**Table of minimum direct gap, electron affinity and ionisation energy for films with (110) faces**

Listed are 9 films with (110) faces with their minimum direct gap, electron affinity and ionisation energy, as calculated with HSE06@PBE in GPAW 26.7.0. All structures are those obtained by prior relaxation with PBE.

```
crystal       crystal structure                   film  minimum direct gap (eV)  electron affinity (eV)  ionisation energy (eV)
SiGe2Sn(110)              I-42d        8.3 Å, H-capped                     1.73                    3.31                   4.888
ZnSiP2(110)               I-42d                  5.7 Å                     0.93                    5.02                   5.950
RbNaICl(110)               P4mm                 12.9 Å                     4.87                    1.65                   6.405
Li2BrCl(110)             P4/mmm                 21.4 Å                     6.50                    1.25                   7.736
K2BrCl(110)              P4/mmm                  9.8 Å                     5.72                    1.29                   7.007
BN(110)             zinc blende                  6.4 Å                     4.08                    3.79                   7.516
CaSeO3(110)                Pnma                  5.2 Å                     6.12                    1.36                   7.371
GeO2(110)                rutile                 15.9 Å                     2.87                    6.33                   9.194
Cd2SeS(110)                   –  9 Å, S at the surface                     2.07                    4.36                   6.434
```

The minimum direct gap ranges from 0.93 eV for ZnSiP2(110) to 6.50 eV for Li2BrCl(110). In most cases the electron affinity is smaller where the minimum direct gap is larger. Although the minimum direct gap of GeO2(110) is larger than that of SiGe2Sn(110) (2.87 eV against 1.73 eV), its electron affinity is larger (6.33 eV against 3.31 eV). Averaged over the 3 crystals that contain chlorine, the minimum direct gap is 5.70 eV, compared with 2.97 eV for the rest.